## Computed formation energy and mean nearest-neighbour distance for a set of crystals of four elements

The table holds formation energy and mean nearest-neighbour distance for 11 crystals of four elements. The values come from r2SCAN calculations run in the unnamed code.

<table>
<tr><th>crystal</th><th>formation energy (eV/atom)</th><th>mean nearest-neighbour distance (Å)</th></tr>
<tr><td>Co2NiCuSn4 (C2/m)</td><td>0.0195</td><td>2.55</td></tr>
<tr><td>Cd3Ni2Ag2Sn3 (Pm)</td><td>0.0108</td><td>2.67</td></tr>
<tr><td>Ag2SnTe2Se (Cmc2_1)</td><td>-0.1914</td><td>2.69</td></tr>
<tr><td>Ga2In2Sb3P (Cmm2)</td><td>-0.2281</td><td>2.57</td></tr>
<tr><td>Ni3Ru5Si2Ge2 (Pm)</td><td>-0.2734</td><td>2.40</td></tr>
<tr><td>AlGa3In2P6 (Cm)</td><td>-0.3207</td><td>2.33</td></tr>
<tr><td>Al2GaAsP2 (Imm2)</td><td>-0.6382</td><td>2.38</td></tr>
<tr><td>MgCdH3F (Amm2)</td><td>-0.8110</td><td>1.93</td></tr>
<tr><td>YNbCd2O6 (Fm-3m)</td><td>-2.1342</td><td>2.17</td></tr>
<tr><td>Al4SiSnO10 (Amm2)</td><td>-2.8687</td><td>1.82</td></tr>
<tr><td>LaLu2YO6 (P4/mmm)</td><td>-3.2389</td><td>2.26</td></tr>
</table>

Of all entries, Ag2SnTe2Se has the largest mean nearest-neighbour distance, at 2.69 Å, and Al4SiSnO10 the smallest, at 1.82 Å. Crystals with a larger mean nearest-neighbour distance mostly have a higher formation energy as well. Compare Ag2SnTe2Se with Co2NiCuSn4: mean nearest-neighbour distance 2.69 Å against 2.55 Å, formation energy -0.1914 eV/atom against 0.0195 eV/atom. The mean nearest-neighbour distance of Ag2SnTe2Se is larger, yet its formation energy is lower. Likewise, LaLu2YO6 and MgCdH3F do not follow the trend. Of the two, LaLu2YO6 has the larger mean nearest-neighbour distance (2.26 Å against 1.93 Å), while its formation energy, -3.2389 eV/atom, is lower than the -0.8110 eV/atom of MgCdH3F.